For 6 point defects in crystals that contain silicon, the maximum atomic spin moment and gap between filled and empty levels were calculated with BLYP in SIESTA and are given in the table. Prior to these calculations, the structures had been relaxed with r2SCAN.

```
crystal   crystal structure                                     defect  max. spin moment of an atom (μB)  gap between filled and empty levels (eV)
RuSi                  P2_13                 Co-doped, cell of 32 atoms                             0.572                                       0.0
SiGeN2O                  Cc                                   16.7% Ga                             0.164                                       0.0
Hf3Si3N8                 C2  N vacancy (site 3 of 4), cell of 27 atoms                             0.353                                       0.0
CdSiSnO5               C2/c                 Al-doped, cell of 32 atoms                             0.201                                       0.0
ZnSiO3                 Imm2                  N-doped, cell of 50 atoms                             0.666                                       0.9
ZrSiO4             I4_1/amd                 Cr-doped, cell of 48 atoms                             1.636                                       1.2
```

The maximum atomic spin moment mostly increases along with the gap between filled and empty levels. The largest maximum atomic spin moment in the table is found for Cr-doped ZrSiO4 (1.636 μB), the smallest for SiGeN2O with 16.7% Ga (0.164 μB).